This table covers 7 crystals that contain silicon. For each crystal it gives Poisson's ratio and density. The values come from rigid-ion Morse calculations run in LAMMPS 22 Jul 2025.

```
crystal	Poisson's ratio	density (g/cm³)
TiSiO4 (C222_1)	-0.28	2.04
SiGeSn2O8 (Cmmm)	0.28	6.23
SiO2 (rutile)	0.29	3.98
Sr2SiGeO6 (Pmma)	0.29	5.70
Zn4Si2GeSnO12 (R3)	0.33	5.91
SiO2 (R32)	0.34	2.05
Mg2Zn2SiSnO8 (Imm2)	0.34	5.07
```

The density does not follow the Poisson's ratio in any clear way here.